### Calculated maximum shift of a host atom and outward shift of the neighbours of gallium vacancies

The values below are maximum shift of a host atom and outward shift of the neighbours of 18 gallium vacancies, computed with GFN1-xTB as implemented in tblite 0.8.0.

| crystal | crystal structure | defect | max. shift of a host atom (Å) | mean outward shift of neighbours (Å) |
|---|---|---|---|---|
| GaInP2 | R3m | Ga vacancy, cell of 27 atoms | 2.29 | -0.7 |
| GaAlAs2 | P2/m | Ga vacancy, cell of 31 atoms | 0.82 | 0.0 |
| GaAs | Pa-3 | Ga vacancy, cell of 31 atoms | 0.49 | 0.1 |
| Ga4As3N | P-43m | Ga vacancy, cell of 31 atoms | 0.33 | 0.3 |
| Ga2InAsP2 | Imm2 | Ga vacancy, cell of 29 atoms | 0.32 | -0.1 |
| Ga5InAs6 | P31m | Ga vacancy (site 2 of 2), cell of 35 atoms | 0.28 | -0.2 |
| Ga3InAs4 | Amm2 | Ga vacancy (site 2 of 2), cell of 31 atoms | 0.26 | -0.2 |
| GaAl3As4 | Cm | Ga vacancy, cell of 31 atoms | 0.26 | -0.3 |
| AlGa2InAsP3 | Pm | Ga vacancy (next to 4 P), cell of 31 atoms | 0.16 | 0.0 |
| Al3Ga3SbAs5 | P3m1 | Ga vacancy (site 3 of 3), cell of 35 atoms | 0.16 | -0.2 |
| AlGa2As3 | Cmc2_1 | Ga vacancy (site 1 of 2), cell of 23 atoms | 0.16 | -0.1 |
| Ga4As3P | R3m | Ga vacancy (site 2 of 4), −0.5% biaxial strain in the (0001) plane, cell of 31 atoms | 0.15 | -0.1 |
| Ga5BAs6 | Pmm2 | Ga vacancy (site 2 of 3), cell of 23 atoms | 0.15 | -0.1 |
| Ga3AlAs4 | P3m1 | Ga vacancy (site 3 of 3), cell of 31 atoms | 0.13 | -0.1 |
| Ga4InAs2P3 | R3m | Ga vacancy (site 3 of 4), cell of 29 atoms | 0.12 | -0.1 |
| AlGa5As6 | Pm | Ga vacancy (site 1 of 5), cell of 23 atoms | 0.11 | -0.1 |
| Ga6SbAs5 | R3 | Ga vacancy (site 3 of 4), cell of 23 atoms | 0.09 | 0.0 |
| Al2Ga3P5 | R3m | Ga vacancy (site 1 of 3), cell of 29 atoms | 0.07 | 0.0 |

The data give no sign of a clear connection between maximum shift of a host atom and outward shift of the neighbours. The largest maximum shift of a host atom in the table belongs to the Ga vacancy in GaInP2 (2.29 Å), the smallest to the Ga vacancy in Al2Ga3P5 (0.07 Å).